**Comparison of crystals of space group P4/mmm by calculated density and volume per atom**

Listed below are the density and volume per atom of 14 crystals of space group P4/mmm, as calculated with r2SCAN in VASP. It should be kept in mind that the mean atomic mass follows from the formula and is not a calculated result.

| crystal | density (g/cm³) | volume per atom (Å³) | mean atomic mass (u) |
|---|---|---|---|
| Ca2InSbO6 | 5.17 | 13.26 | 41.3 |
| FeRuSi4 | 5.59 | 13.32 | 44.9 |
| CsKNb2O6 | 5.63 | 13.39 | 45.4 |
| La2TiRuO6 | 7.04 | 12.34 | 52.3 |
| ZnCo2Si | 8.10 | 10.83 | 52.8 |
| SrCa | 2.13 | 49.79 | 63.8 |
| MnCrSe2 | 5.57 | 19.73 | 66.2 |
| CoNi6Sn | 9.44 | 11.65 | 66.2 |
| Ba2NbPbO6 | 7.09 | 15.70 | 67.1 |
| NaAuCl2 | 5.63 | 21.44 | 72.7 |
| LiHgO | 9.27 | 13.35 | 74.5 |
| Ta3Al5 | 8.71 | 16.15 | 84.7 |
| Cs2CdPbBr6 | 4.64 | 38.09 | 106.5 |
| CsGeI2Br | 4.53 | 39.51 | 107.8 |

The volume per atom is largest for SrCa (49.79 Å³) and smallest for ZnCo2Si (10.83 Å³). In most cases, the density is lower where the volume per atom is larger.

The tendency does not hold for Ta3Al5 and Ca2InSbO6. With a volume per atom of 16.15 Å³, Ta3Al5 exceeds Ca2InSbO6 (13.26 Å³), but its density, 8.71 g/cm³, is higher than that of Ca2InSbO6, 5.17 g/cm³. Although Ta3Al5 has the larger volume per atom, it is denser than Ca2InSbO6. This is explained by the heavier atoms of Ta3Al5, whose mean atomic mass is 84.7 u against 41.3 u for Ca2InSbO6. Ba2NbPbO6 and FeRuSi4 likewise run counter to the trend, since for Ba2NbPbO6 a larger volume per atom (15.70 Å³ versus 13.32 Å³) is accompanied by a higher density (7.09 g/cm³ versus 5.59 g/cm³). Despite more room per atom, Ba2NbPbO6 is the denser of the two. The reason is the mean atomic mass, which is 67.1 u for Ba2NbPbO6 and only 44.9 u for FeRuSi4. Despite almost equal volumes per atom, 13.26 Å³ for Ca2InSbO6 and 13.35 Å³ for LiHgO, the two differ markedly in density: 5.17 g/cm³ against 9.27 g/cm³. For the remaining crystals the mean volume per atom is 17.96 Å³, whereas for the 3 crystals that contain caesium it is 30.33 Å³.